## Density and effective hole mass of crystals of space group P3m1 that contain sulfur

Here are density and effective hole mass for 10 crystals of space group P3m1 that contain sulfur. All values come from PBE calculations run in VASP 6.6.1.

| crystal | density (g/cm³) | hole mass (mₑ) |
|---|---|---|
| CsLiS2 | 2.72 | 2.08 |
| ZnSn2SeS2 | 3.89 | 0.89 |
| Be3CdSe2S2 | 4.04 | 0.66 |
| Zn5SnSe3S3 | 4.52 | 0.49 |
| Cd3PbSeS3 | 5.09 | 0.44 |
| Mg2Cd4TeS5 | 4.07 | 0.43 |
| Mg2Zn2Cd2Se5S | 4.40 | 0.37 |
| Zn2Cd4Se3S3 | 4.89 | 0.31 |
| Zn4TeSeS2 | 4.75 | 0.25 |
| Cd8TeSe3S4 | 5.04 | 0.21 |

Effective hole mass and density tend to move in opposite directions here: where the effective hole mass is larger, the density is mostly lower. Compare Cd3PbSeS3 with Zn4TeSeS2: effective hole mass is 0.44 mₑ and 0.25 mₑ, density is 5.09 g/cm³ and 4.75 g/cm³. So Cd3PbSeS3 has the larger effective hole mass but the higher density. One caveat: calculations of this type can't tell whether all of these crystals can be made, and some are only on paper.